This table collects substitution energy and density of states near the Fermi level for 6 point defects in crystals that contain boron, each calculated with LDA in CP2K 2026.2.

```
crystal,crystal structure,defect,substitution energy (eV),DOS within 0.4 eV of the Fermi level (states/eV per atom)
Al3Ga4BAs4N4,P3m1,"Sb-doped, cell of 32 atoms",1.8,0.2
ScB2,P6/mmm,"N-doped, cell of 24 atoms",-0.4,0.3
VB2,P6/mmm,"Mo-doped, cell of 24 atoms",1.5,0.4
AlBSb2,R3m,"Zn-doped, cell of 28 atoms",-1.8,0.1
LaNiBN,P4/nmm,"Cu-doped, cell of 32 atoms",0.9,0.4
YB4,P4/mbm,"Se-doped, cell of 40 atoms",7.3,0.1
```

Density of states near the Fermi level does not follow substitution energy in any clear way here. Of all entries, Se-doped YB4 has the highest substitution energy (7.3 eV) and Zn-doped AlBSb2 the lowest (−1.8 eV).

All defects are neutral. Their energies refer to atoms exchanged with the pure elements.